# Table of mean nearest-neighbour distance and formation energy for crystals that contain gallium

The following table holds the mean nearest-neighbour distance and formation energy of 9 crystals that contain gallium. The values come from calculations in UPET with PET-MAD-S 1.6. The mean atomic mass is taken from the formula, not calculated.

```
crystal,mean nearest-neighbour distance (Å),mean atomic mass (u),formation energy (eV/atom)
Al2GaCl9 (P-3m1),2.33,36.9,-1.30
AlGaRh2 (P-3m1),2.58,75.6,-0.96
AlGa3P4 (P3m1),2.36,45.0,-0.57
GaCuTeS (Cc),2.37,73.2,-0.51
AlGaIn2P4 (P3m1),2.43,56.3,-0.46
AlGa2SbAs2 (I-4m2),2.50,73.0,-0.41
Ga2SbAs (R3m),2.51,84.0,-0.31
AlGa2BAs4 (P3m1),2.31,59.6,-0.24
GaMo2 (P6_3/mmc),2.60,87.2,0.12
```

The mean nearest-neighbour distance ranges from 2.31 Å for AlGa2BAs4 to 2.60 Å for GaMo2. In most cases, a larger mean nearest-neighbour distance goes with a higher mean atomic mass. AlGa3P4 and AlGa2BAs4 depart from this tendency. The mean nearest-neighbour distance of AlGa3P4 is larger (2.36 Å against 2.31 Å), but its mean atomic mass is lower (45.0 u against 59.6 u). AlGa3P4 and GaCuTeS have nearly the same mean nearest-neighbour distance (2.36 Å and 2.37 Å) but clearly different mean atomic masses (45.0 u and 73.2 u).